Values of mean nearest-neighbour distance, bulk modulus and elastic constant C44 for crystals of space group F-43m that contain tungsten

Calculations with SevenNet-l3i5, performed in SevenNet 0.13.0, provide the mean nearest-neighbour distance, bulk modulus and elastic constant C44 of the 7 crystals of space group F-43m that contain tungsten shown below.

```
crystal,mean nearest-neighbour distance (Å),bulk modulus (GPa),C44 (GPa)
CsLiWO4,2.0808,31,17
GaW4Se8,2.4839,81,33
AlW4S8,2.3452,91,31
TiAlWMo,2.7313,188,65
TaAlWMo,2.7478,237,80
HfTaW4,2.8234,242,76
TaWMo2,2.7771,285,45
```

Among these crystals, TaAlWMo shows the highest elastic constant C44 (80 GPa), while CsLiWO4 shows the lowest (17 GPa). Across the table, the mean nearest-neighbour distance is usually larger where the elastic constant C44 is higher. The tendency does not hold for TiAlWMo and TaWMo2: TiAlWMo has the higher elastic constant C44 of the two, 65 GPa against 45 GPa, but its mean nearest-neighbour distance, 2.7313 Å, is smaller than that of TaWMo2, 2.7771 Å.